Here are band gaps for 9 crystals that contain oxygen. None of these are measured. They were calculated with PBEsol in CP2K. The crystal structures were relaxed beforehand with r2SCAN. Unlike the other columns, the mean atomic mass is not computed. The formula gives it.

| crystal | mean atomic mass (u) | band gap (eV) |
|---|---|---|
| AlI3O9 (P6_3) | 42 | 3.2 |
| ScAlGeO (R-3m) | 40 | 0.0 |
| TiVO4 (Pnc2) | 27 | 0.0 |
| LaYAl2O6 (Imm2) | 38 | 4.0 |
| Nb2SnO6 (P-3m1) | 45 | 1.2 |
| Sc2HfGeO7 (Cm) | 41 | 4.4 |
| NaLaZr2O6 (P4/mmm) | 44 | 3.0 |
| ZrHf2TiO8 (I-4) | 52 | 3.4 |
| In2O3 (P-3m1) | 56 | 0.6 |

In this table, mean atomic mass and band gap show no clear relation.

Calculations of this kind leave one question open: can all these crystals be made? Some exist only on paper.